**Calculated maximum atomic spin moment and density of states near the Fermi level for a set of films with (110) faces**

The following table summarizes calculated maximum atomic spin moment and density of states near the Fermi level for 8 films with (110) faces. The calculations employed PBEsol as implemented in FLEUR MaX-R8.1. The geometries used here were obtained from an earlier relaxation with PBE.

```
crystal       crystal structure                    film  max. spin moment of an atom (μB)  DOS within 0.2 eV of the Fermi level (states/eV per atom)
FeNi(110)                P4/mmm                   7.1 Å                              2.97                                                        1.1
ZrCrRu2(110)             P4/mmm                   8.9 Å                              2.27                                                        1.3
MnGa(110)                P4/mmm                  13.4 Å                              3.24                                                        0.6
Co(110)                     fcc                   7.5 Å                              1.87                                                        1.1
YZr2Cu3(110)                  –  7 Å, Zr at the surface                              0.00                                                        1.5
Ni5Pd2(110)                   –  9 Å, Pd at the surface                              0.79                                                        1.7
Fe(110)                     bcc                  12.0 Å                              2.55                                                        1.1
Fe2Ni(110)               I4/mmm                   8.8 Å                              2.90                                                        1.0
```

The maximum atomic spin moment generally runs counter to the density of states near the Fermi level, being smaller in crystals whose density of states near the Fermi level is higher. A counterexample is given by FeNi(110) and Fe2Ni(110). With a density of states near the Fermi level of 1.1 states/eV per atom, FeNi(110) exceeds Fe2Ni(110) (1.0 states/eV per atom) in this respect, but its maximum atomic spin moment, 2.97 μB, is larger than the 2.90 μB found for Fe2Ni(110). Separating the 3 crystals that contain iron from the rest gives mean maximum atomic spin moment values of 2.81 μB and 1.63 μB, respectively.